# Calculated bulk modulus and maximum zone-centre phonon frequency without LO shift for crystals of three elements

Here we compare bulk modulus and maximum zone-centre phonon frequency without LO shift for 10 crystals of three elements. The values come from calculations with PBEsol, run in the unnamed plane-wave code.

```
crystal          bulk modulus (GPa)  max. phonon at Γ, no LO shift (cm⁻¹)
WMo3N4 (P6_3mc)                 375                                 658.2
NiPtSi (I-4m2)                  209                                 373.3
Zr3Ge3N8 (Imm2)                 182                                 854.4
HfCdN2 (P3m1)                   180                                 654.2
Al4Ni3Cu (Cmmm)                 163                                 371.0
Cu2AgSn (Amm2)                  116                                 202.5
ZnAl4Ni (I422)                  109                                 334.9
Pt2Bi3Sb (R-3)                  101                                 157.0
CuAuSn2 (P-3m1)                  93                                 210.3
Ca5SeS4 (C2/m)                   59                                 275.6
```

- In most cases, the bulk modulus is higher when the maximum zone-centre phonon frequency without LO shift is higher. This is a tendency, not a law.
- Take Ca5SeS4 and Cu2AgSn. Ca5SeS4 has the higher maximum zone-centre phonon frequency without LO shift, 275.6 cm⁻¹ against 202.5 cm⁻¹. But its bulk modulus is lower, 59 GPa against 116 GPa.
- The 3 crystals that contain nitrogen have a mean maximum zone-centre phonon frequency without LO shift of 722.3 cm⁻¹. The others average 274.9 cm⁻¹.